The table lists the defect formation energy and density of states near the Fermi level of 12 point defects in crystals that contain silicon, calculated with LDA in VASP 6.6.1.

| crystal | crystal structure | defect | defect formation energy (eV) | DOS within 0.4 eV of the Fermi level (states/eV per atom) |
|---|---|---|---|---|
| Si2GeC | R3m | Si-on-Ge antisite (site 1 of 2), cell of 32 atoms | -0.3 | 0.21 |
| LaNiSi | I4_1md | Ni interstitial, cell of 31 atoms | -0.1 | 0.68 |
| SiGe7Sn4 | P3m1 | Si-on-Ge antisite (site 7 of 7), cell of 36 atoms | 0.2 | 0.15 |
| NiPtSi2 | P4mm | Ni-on-Pt antisite, cell of 32 atoms | 0.2 | 0.26 |
| VPt2Si3 | Pmc2_1 | Pt-on-V antisite, cell of 24 atoms | 0.8 | 0.30 |
| SiSn | P3m1 | Sn vacancy (next to 4 Sn), cell of 23 atoms | 1.0 | 0.31 |
| Pd2Si | P-62m | Pd vacancy (4-fold site), cell of 26 atoms | 1.6 | 0.22 |
| CoPd2RuSi8 | P2/m | Si-on-Pd antisite (site 1 of 2), cell of 24 atoms | 2.1 | 0.32 |
| Ti3NbSi4 | Pmmm | Si vacancy (site 2 of 2), cell of 31 atoms | 2.2 | 0.64 |
| CoNi3Si8 | P4/mmm | Co vacancy, cell of 47 atoms | 3.6 | 0.26 |
| NbSiC2 | P6_3mc | C-on-Si antisite, cell of 32 atoms | 4.1 | 0.35 |
| WMoSi4 | Cmmm | Si-on-Mo antisite, cell of 48 atoms | 5.6 | 0.25 |

We find no clear pattern between the density of states near the Fermi level and the defect formation energy in these crystals. The lowest defect formation energy belongs to the Si-on-Ge antisite in Si2GeC (-0.3 eV), the highest defect formation energy to the Si-on-Mo antisite in WMoSi4 (5.6 eV). All defects here carry no charge, and their energies assume that atoms are exchanged with the pure elements.